Calculated values of distance to the site's neighbours and density of states near the Fermi level for point defects in crystals that contain nickel

Calculations with LDA in VASP 6.6.1 were made for 16 point defects in crystals that contain nickel, and the distance to the site's neighbours and density of states near the Fermi level obtained from them are listed below.

<table>
<tr><th>crystal</th><th>crystal structure</th><th>defect</th><th>mean distance to neighbours (Å)</th><th>DOS within 0.4 eV of the Fermi level (states/eV per atom)</th></tr>
<tr><td>Ni</td><td>fcc</td><td>6.25% Zn</td><td>2.450</td><td>1.5</td></tr>
<tr><td>NiPt</td><td>R-3m</td><td>Pd-doped, cell of 32 atoms</td><td>2.621</td><td>1.5</td></tr>
<tr><td>NiPt3</td><td>Cu3Au type</td><td>16.7% Zn</td><td>2.672</td><td>1.1</td></tr>
<tr><td>Zr2Ni</td><td>I4/mcm</td><td>25% Cu, +1.2% biaxial strain in the (001) plane</td><td>2.699</td><td>1.1</td></tr>
<tr><td>VNi2</td><td>Immm</td><td>25% Pt</td><td>2.547</td><td>0.8</td></tr>
<tr><td>Fe2CoNiB4</td><td>Pm</td><td>6.25% Al</td><td>2.195</td><td>0.6</td></tr>
<tr><td>TiNiCu</td><td>I4mm</td><td>Fe-doped, cell of 27 atoms</td><td>2.518</td><td>0.5</td></tr>
<tr><td>NiSi2</td><td>fluorite</td><td>25% Bi</td><td>2.633</td><td>0.4</td></tr>
<tr><td>Ni4AgAuSn4</td><td>Pm</td><td>25% As</td><td>2.400</td><td>0.4</td></tr>
<tr><td>LaNiBN</td><td>P4/nmm</td><td>Al-doped, cell of 32 atoms</td><td>2.184</td><td>0.4</td></tr>
<tr><td>Ni3PtSi4</td><td>R3</td><td>12.5% Ge</td><td>2.697</td><td>0.4</td></tr>
<tr><td>Al6NiRu</td><td>P-6m2</td><td>Ag-doped, cell of 32 atoms</td><td>2.696</td><td>0.3</td></tr>
<tr><td>Co3NiSi8</td><td>Pm-3m</td><td>Sn-doped, cell of 24 atoms</td><td>2.412</td><td>0.3</td></tr>
<tr><td>Al6NiAg2Pt</td><td>Cm</td><td>5.56% Si</td><td>2.824</td><td>0.2</td></tr>
<tr><td>CoNiSi4</td><td>P4/nmm</td><td>In-doped, cell of 48 atoms</td><td>2.459</td><td>0.2</td></tr>
<tr><td>Co2NiSi6</td><td>P-3m1</td><td>Zn-doped, cell of 36 atoms</td><td>2.420</td><td>0.2</td></tr>
</table>

Of all the crystals listed, Al6NiAg2Pt with 5.56% Si had the largest distance to the site's neighbours and Al-doped LaNiBN the smallest. No clear relation between the density of states near the Fermi level and the distance to the site's neighbours appeared in this table. Splitting the table into the 4 crystals that contain platinum and the rest gave mean values of the distance to the site's neighbours of 2.704 Å and 2.468 Å, respectively.